For 7 crystals of space group Pmmm, the lattice parameter b and formation energy were calculated at the WC level in GPAW 26.7.0. The results are tabulated below.

| crystal | b (Å) | formation energy (eV/atom) |
|---|---|---|
| TiTaW2 | 4.4930 | -0.022 |
| Al3InN4 | 4.2602 | -0.806 |
| AlCuAgPt | 3.8610 | -0.375 |
| TiAlCoMo | 4.0562 | -0.273 |
| TaNbW2 | 4.5369 | -0.062 |
| TaW2Mo | 4.4815 | -0.109 |
| Nb2AlCu | 4.0016 | -0.128 |

- In most cases, the crystals with the larger lattice parameter b also showed the higher formation energy.
- Against the tendency, Al3InN4 shows a larger lattice parameter b than Nb2AlCu (4.2602 Å vs. 4.0016 Å), while its formation energy is lower (-0.806 eV/atom vs. -0.128 eV/atom).
- A mean lattice parameter b of 4.5038 Å was found for the 3 crystals that contain tantalum, compared with 4.0447 Å for the remainder.
- The lattice parameter b ranged from 3.8610 Å for AlCuAgPt to 4.5369 Å for TaNbW2.